The change in volume per atom and distance to the site's neighbours given here for 17 gallium-doped crystals were obtained by calculation, using r2SCAN as implemented in VASP 6.6.1.

```
crystal,crystal structure,defect,change in volume (%),mean distance to neighbours (Å)
HgPd,P4/mmm,"Ga-doped, cell of 32 atoms",-0.88,2.846
InPt7,Fm-3m,"Ga-doped, cell of 64 atoms",-0.47,2.771
Pt,hcp,"Ga-doped, cell of 36 atoms",-0.29,2.761
SnSb2Te2Se2,R-3m,"Ga-doped, cell of 28 atoms",-1.17,2.710
CdHg3Te4,P-43m,"Ga-doped, cell of 32 atoms",-0.40,2.674
SrPd2Ge2,I4/mmm,"Ga-doped, cell of 25 atoms",0.15,2.577
SrSi2,P4_332,"Ga-doped, cell of 24 atoms",0.34,2.448
Co2NiSi6,P-3m1,"Ga-doped, cell of 36 atoms",0.76,2.381
CdZnS2,P-4m2,"Ga-doped, cell of 32 atoms",-0.06,2.360
Ti2CuS4,spinel,"Ga-doped, cell of 28 atoms",0.99,2.277
B13C2,R-3m,"Ga-doped, cell of 60 atoms",2.22,2.074
TaSiC2,P6_3mc,"Ga-doped, cell of 32 atoms",1.11,2.055
InAgO2,R-3m,"Ga-doped, cell of 28 atoms",-2.92,2.024
MgSiN2,I-42d,"Ga-doped, cell of 40 atoms",-0.33,2.013
SnSiO4,Cmmm,"Ga-doped, cell of 24 atoms",-2.04,1.978
AlAgO2,P6_3/mmc,"Ga-doped, cell of 32 atoms",1.19,1.977
K2Sn2O3,R-3m,"Ga-doped, cell of 28 atoms",-0.93,1.868
```

The largest distance to the site's neighbours in the table belongs to Ga-doped HgPd, at 2.846 Å. The smallest belongs to Ga-doped K2Sn2O3, at 1.868 Å. There is no clear connection between the distance to the site's neighbours and the change in volume per atom among these crystals. Among the crystals, 4 contain oxygen. Their mean distance to the site's neighbours is 1.962 Å, compared with 2.457 Å for the others. With a distance to the site's neighbours of 2.055 Å for Ga-doped TaSiC2 and 2.024 Å for Ga-doped InAgO2, the two are close in this respect. Their change in volume per atom, however, differs clearly, at 1.11 % against −2.92 %.